### Calculated volume per atom and maximum atomic spin moment for crystals that contain europium

Using VASP 6.6.1 and the PBE+U method, we computed the volume per atom and maximum atomic spin moment for 9 crystals that contain europium, and the table gathers them in one place.

| crystal | volume per atom (Å³) | max. spin moment of an atom (μB) |
|---|---|---|
| EuAl2NiPt8 (I4_1/amd) | 16.7 | 6.67 |
| Li4EuPt (Pmma) | 20.7 | 6.78 |
| EuMn4B4 (P4_2/n) | 11.2 | 6.60 |
| Eu2Al3Ir (P6_3/mmc) | 21.2 | 6.74 |
| CsEuBr3 (Pnma) | 42.1 | 6.74 |
| EuY2Ga6Ni9 (P6/mmm) | 15.3 | 6.73 |
| NaEu2AlP2 (Ibam) | 26.0 | 6.87 |
| SrEu2BiSb4 (I4/mcm) | 32.5 | 6.75 |
| EuIr2SiGe (P4/nmm) | 18.4 | 6.67 |

The maximum atomic spin moment and the volume per atom are broadly linked, in that crystals with a larger maximum atomic spin moment mostly show a larger volume per atom. One exception is Li4EuPt. Its maximum atomic spin moment of 6.78 μB is larger than the 6.74 μB of CsEuBr3, but its volume per atom, at 20.7 Å³, is smaller than that of CsEuBr3, at 42.1 Å³.